# Table of mean nearest-neighbour distance and surface energy for films that contain silicon

The table lists the mean nearest-neighbour distance and surface energy of 16 films that contain silicon, calculated with MACE-MPA-0 in MACE.

```
crystal          crystal structure    film  mean nearest-neighbour distance (Å)  surface energy (J/m²)
Mg2ZnSi3N6(010)                 Cm   4.6 Å                               1.7592                    1.4
Co2SiGe(100)                  P2_1   9.1 Å                               2.3328                    1.4
CoReSi2(001)                  P2_1  14.0 Å                               2.3624                    2.5
Pt2SiGe(110)                  P4mm   7.3 Å                               2.4879                    0.7
VNiSi(110)            half-Heusler   3.9 Å                               2.2790                    1.8
ZnSiN2(11-20)                  R3m   4.6 Å                               1.7496                    1.2
WSiGe(100)                    Cmmm   7.0 Å                               2.6086                    1.5
HfSi(100)                     Pnma   6.9 Å                               2.5324                    2.3
MgSiN2(110)                  I-42d   9.8 Å                               1.8045                    2.3
ZrTiSi2Ge2(100)                 C2   4.4 Å                               2.5863                    1.2
CoPtSi4(11-20)                R-3m   7.8 Å                               2.3278                    1.4
TiSiC2(11-20)                 P3m1   4.8 Å                               1.8879                    1.9
NiIrSiGe(110)                 Pmm2   4.5 Å                               2.4309                    0.8
WMoSi4(100)                   C2/m   8.1 Å                               2.5589                    2.3
W3MoSi8(010)                  Cmmm   7.8 Å                               2.5612                    2.3
CoPdSi2(100)                  P2_1   4.6 Å                               2.3802                    1.0
```

Sorting the crystals by surface energy does not produce any clear ordering in mean nearest-neighbour distance. The mean surface energy is 1.1 J/m² over the 5 entries that contain germanium and 1.9 J/m² over all other entries.